The table lists the change in volume per atom and density of states near the Fermi level of 10 point defects in crystals that contain nitrogen, calculated with r2SCAN in the unnamed plane-wave code.

\begin{tabular}{lrrrr}
\hline
crystal & crystal structure & defect & change in volume (\%) & DOS within 0.4 eV of the Fermi level (states/eV per atom) \\
\hline
Y2Sc3N5 & R-3m & 20\% O & -0.788 & 0.168 \\
TaNb4N5 & P-6m2 & 5\% C & 0.238 & 0.199 \\
TaNb3PN3 & Pm & C-doped, cell of 32 atoms & 0.331 & 0.239 \\
Nb2CN & Pm & 12.5\% B & 0.529 & 0.336 \\
Zr3HfNb2N6 & P-6m2 & 8.33\% Sn & 0.820 & 0.322 \\
Zr2Hf2CN3 & R3m & B-doped, cell of 32 atoms & 1.266 & 0.266 \\
TiNb3N4 & Imm2 & Hf-doped, cell of 32 atoms & 1.272 & 0.367 \\
Ti2AlN & P6\_3/mmc & 2.78\% Pb & 1.295 & 0.419 \\
Ti5C2N3 & C2/m & 16.7\% B & 1.761 & 0.289 \\
ZrV2CN2 & P3m1 & 25\% S & 9.231 & 0.637 \\
\hline
\end{tabular}

ZrV2CN2 with 25% S has the largest change in volume per atom (9.231 %), while Y2Sc3N5 with 20% O has the smallest change in volume per atom (-0.788 %). The density of states near the Fermi level and the change in volume per atom broadly move together: crystals with a higher density of states near the Fermi level generally have a larger change in volume per atom.

For Nb2CN with 12.5% B and B-doped Zr2Hf2CN3 the order is different: Nb2CN with 12.5% B has the higher density of states near the Fermi level (0.336 states/eV per atom versus 0.266 states/eV per atom), while its change in volume per atom (0.529 %) is smaller than that of B-doped Zr2Hf2CN3 (1.266 %). Hf-doped TiNb3N4 relative to Ti5C2N3 with 16.7% B is a further case. Its density of states near the Fermi level is higher (0.367 states/eV per atom and 0.289 states/eV per atom respectively), whereas its change in volume per atom is smaller (1.272 % and 1.761 % respectively). Splitting the table, the 3 crystals that contain zirconium give a mean change in volume per atom of 3.772 %, and the rest give 0.663 %.